We calculated the Fermi velocity and density of states near the Fermi level of 12 crystals that contain platinum with r2SCAN, using GPAW. The results are collected in the table. The crystal structures had been relaxed with PBEsol before these calculations. The mean atomic mass in the table was taken from the formula, not calculated.

| crystal | structure | mean Fermi velocity (×10⁵ m/s) | mean atomic mass (u) | DOS within 0.2 eV of the Fermi level (states/eV per atom) |
|---|---|---|---|---|
| PtSi | CsCl type | 10.9 | 112 | 0.29 |
| Al2Pt | antifluorite | 10.4 | 83 | 0.37 |
| PtGe | zinc blende | 9.9 | 134 | 0.41 |
| Al2CuPt | P-3m1 | 9.0 | 78 | 0.38 |
| MnPt | CsCl type | 7.6 | 125 | 0.43 |
| NiPtSi | half-Heusler | 7.2 | 94 | 0.56 |
| PtTeSe | P3m1 | 5.2 | 134 | 0.29 |
| Fe2NiPt | Pmmm | 4.9 | 91 | 0.56 |
| FeCoPt2 | Heusler | 4.5 | 126 | 0.68 |
| CoPt3 | Cu3Au type | 4.2 | 161 | 0.79 |
| VNiPt | Imm2 | 3.8 | 102 | 0.75 |
| PdPt3 | Cmmm | 3.4 | 173 | 1.72 |

In most cases, the crystals with the higher Fermi velocity showed the lower density of states near the Fermi level. Comparing PtGe with PtTeSe gave an exception. PtGe had a higher Fermi velocity, 9.9 ×10⁵ m/s against 5.2 ×10⁵ m/s, and still a density of states near the Fermi level that was higher, 0.41 states/eV per atom against 0.29 states/eV per atom.